**Computed ionisation energy and band gap of films that contain silicon**

Below are 6 films that contain silicon with their ionisation energy and band gap. Each value was calculated in VASP with r2SCAN. Before these calculations, all structures had been relaxed with PBE.

```
crystal         crystal structure              film  ionisation energy (eV)  band gap (eV)
SiSn(100)                    Pmm2  10.7 Å, H-capped                    4.66          1.092
Si2Ge(11-20)                 P3m1   7.9 Å, H-capped                    4.82          1.482
Si2GeSn(11-20)               P3m1   8.2 Å, H-capped                    4.91          1.635
SiC(10-10)               wurtzite  16.1 Å, H-capped                    5.11          2.936
ZnSiN2(11-20)                 R3m             9.3 Å                    5.57          1.451
SiO2(110)                   I-42d             8.9 Å                    8.52          4.174
```

The band gap is largest for SiO2(110) and smallest for SiSn(100). The values are 4.174 eV and 1.092 eV. As a rule of thumb, a higher ionisation energy comes with a larger band gap in this table. Some crystals do not follow it. The trend does not hold for ZnSiN2(11-20) and Si2GeSn(11-20). Ionisation energy: 5.57 eV for ZnSiN2(11-20), 4.91 eV for Si2GeSn(11-20). Band gap: 1.451 eV for ZnSiN2(11-20), 1.635 eV for Si2GeSn(11-20). So ZnSiN2(11-20) has the higher ionisation energy, but its band gap is smaller.